Each of the 6 crystals that contain tungsten in the table has been treated with PBEsol in Quantum ESPRESSO 7.5, and the volume per atom, product of resistivity and mean free path and Drude plasma energy given there are the results of these calculations.

| crystal | volume per atom (Å³) | resistivity × mean free path (×10⁻¹⁶ Ω m²) | Drude plasma energy (eV) |
|---|---|---|---|
| TiWC (P3m1) | 12.292 | 43.761 | 1.72 |
| Nb2WCN2 (P3m1) | 10.560 | 37.523 | 2.00 |
| NbW2 (I4/mmm) | 16.193 | 9.174 | 7.15 |
| TaWMo2 (Cmm2) | 15.884 | 9.042 | 6.93 |
| VWN (P4/nmm) | 10.881 | 8.231 | 6.41 |
| IrRuWMo (Pmmm) | 14.512 | 5.757 | 7.80 |

- Where the volume per atom is larger, the Drude plasma energy is usually higher too.
- Counter to this trend, the volume per atom of TiWC (12.292 Å³) is larger than that of Nb2WCN2 (10.560 Å³), and yet the Drude plasma energy of TiWC (1.72 eV) is lower than that of Nb2WCN2 (2.00 eV).
- Of the crystals listed, NbW2 has the largest volume per atom, at 16.193 Å³, and Nb2WCN2 the smallest, at 10.560 Å³.